# Minimum direct gap and formation energy of crystals that contain germanium

This section reports calculated minimum direct gap and formation energy for 9 crystals that contain germanium. All values come from PBE calculations carried out in GPAW.

```
crystal             minimum direct gap (eV)  formation energy (eV/atom)
TiGeO4 (F-43m)                        4.224                       -2.27
ZrHf2GeO8 (P-42m)                     3.925                       -2.99
BaZr2GeO6 (Pmm2)                      3.436                       -2.81
HfGeO4 (Pnc2)                         2.921                       -2.47
ZrGeO4 (P2_12_12)                     2.851                       -2.42
HfTiGe2O6 (P4/mmm)                    1.646                       -2.01
Ge2Sb2Te3Se2 (Cm)                     0.313                       -0.11
SiGePb2O8 (Pm)                        0.257                       -1.30
GePb3TeSe3 (Cm)                       0.222                       -0.42
```

Taken as a whole, the table suggests that a smaller minimum direct gap usually accompanies a higher formation energy. TiGeO4 and BaZr2GeO6 illustrate an exception: the formation energy of TiGeO4 (-2.27 eV/atom) is higher than that of BaZr2GeO6 (-2.81 eV/atom), but the minimum direct gap of TiGeO4 (4.224 eV) is larger than that of BaZr2GeO6 (3.436 eV).